**Crystals that contain bismuth: computed Debye temperature and maximum zone-centre phonon frequency without LO shift**

The table below lists Debye temperature and maximum zone-centre phonon frequency without LO shift for 19 crystals that contain bismuth, all calculated with PBE in CP2K.

| crystal | structure | elastic Debye temperature (K) | max. phonon at Γ, no LO shift (cm⁻¹) |
|---|---|---|---|
| LaBi | rock salt | 186.0 | 105.60 |
| LaPtBi | half-Heusler | 195.8 | 128.91 |
| LuPtBi | half-Heusler | 203.1 | 129.90 |
| Bi5Sb3 | R3m | 139.8 | 130.55 |
| YBi | rock salt | 209.8 | 139.08 |
| YPdBi | half-Heusler | 235.1 | 151.97 |
| YNiBi | half-Heusler | 275.6 | 175.40 |
| ScBi | rock salt | 221.0 | 181.84 |
| CuAuSnBi | P3m1 | 171.7 | 191.05 |
| Al2InBi3 | P3m1 | 174.3 | 273.47 |
| Sr6BiAsN2 | Fm-3m | 300.1 | 383.03 |
| Sr6BiPN2 | Fm-3m | 309.5 | 389.76 |
| Li6BiSb | R-3m | 299.3 | 418.27 |
| RuBiO3 | R3c | 345.6 | 521.71 |
| PbBiSbO6 | P312 | 292.4 | 557.39 |
| GaIn2BiO6 | R3 | 363.6 | 574.62 |
| BiVO4 | P2/m | 383.4 | 677.04 |
| K2NbBiO6 | Fm-3m | 533.2 | 710.31 |
| NbBiO4 | Cmmm | 380.9 | 716.64 |

Of all the crystals listed, NbBiO4 has the highest maximum zone-centre phonon frequency without LO shift (716.64 cm⁻¹) and LaBi the lowest (105.60 cm⁻¹). In most cases a higher maximum zone-centre phonon frequency without LO shift goes along with a higher Debye temperature. The trend breaks for CuAuSnBi and LuPtBi. With 191.05 cm⁻¹ against 129.90 cm⁻¹, the maximum zone-centre phonon frequency without LO shift of CuAuSnBi is higher, while its Debye temperature of 171.7 K is lower than the 203.1 K of LuPtBi. A further case is Al2InBi3. With 273.47 cm⁻¹, it has the higher maximum zone-centre phonon frequency without LO shift compared with 139.08 cm⁻¹ for YBi, yet its Debye temperature of 174.3 K is lower than the 209.8 K found for YBi.